Table of volume per atom, Poisson's ratio and elastic constant C44 for crystals of the CsCl type that contain nickel

Using UPET with PET-OMat-S, we calculated the volume per atom, Poisson's ratio and elastic constant C44 for 9 crystals of the CsCl type that contain nickel. The table shows what came out.

```
crystal,volume per atom (Å³),Poisson's ratio,C44 (GPa)
NiSi,11.246,0.4700,33.5
ZrNi,16.472,0.4343,32.7
NiB,7.937,0.4221,60.3
TiNi,13.560,0.4012,47.5
GaNi,12.355,0.3665,78.4
MnNi,12.351,0.3620,98.5
InNi,15.590,0.3458,57.3
AlNi,12.016,0.2983,119.8
BeNi,8.820,0.2965,141.1
```

The Poisson's ratio and the elastic constant C44 mostly move in opposite directions here. GaNi and InNi go against this. Although GaNi has the higher Poisson's ratio of the two, 0.3665 against 0.3458, its elastic constant C44 is higher, 78.4 GPa against 57.3 GPa. Along AlNi 0.2983, GaNi 0.3665, InNi 0.3458, where a single element moves down its group, the Poisson's ratio follows no steady direction.